The table below lists the electron affinity and minimum direct gap of 8 films with (100) faces, all calculated with PBE+D3 in VASP 6.6.1. Structural relaxation was carried out beforehand with r2SCAN, and the resulting structures were used without further change.

```
crystal,crystal structure,film,electron affinity (eV),minimum direct gap (eV)
KAgSb2S4(100),C2,13.6 Å,3.357,1.516
GaB2As3(100),Imm2,3.6 Å,3.889,1.510
ZnCd2Se2S(100),I-4m2,10.5 Å,4.242,1.413
MgCdHg3S5(100),Imm2,8.3 Å,4.597,1.165
Al2GaSbAs2(100),I-4m2,8.4 Å,4.045,1.033
Al4GaSb5(100),Imm2,8.7 Å,4.034,0.766
AlIn2SbAs2(100),Imm2,6.5 Å,4.540,0.690
KAg2AsO4(100),I-42m,14.7 Å,4.723,0.517
```

The largest minimum direct gap in the table belongs to KAgSb2S4(100) (1.516 eV), and the smallest to KAg2AsO4(100) (0.517 eV). There is a general tendency for the minimum direct gap to decrease as the electron affinity increases, with some departures from it. One departure concerns ZnCd2Se2S(100) and Al4GaSb5(100). The electron affinity is 4.242 eV for ZnCd2Se2S(100) and 4.034 eV for Al4GaSb5(100), while the minimum direct gap is 1.413 eV and 0.766 eV respectively, so the minimum direct gap of ZnCd2Se2S(100) is larger despite the larger electron affinity.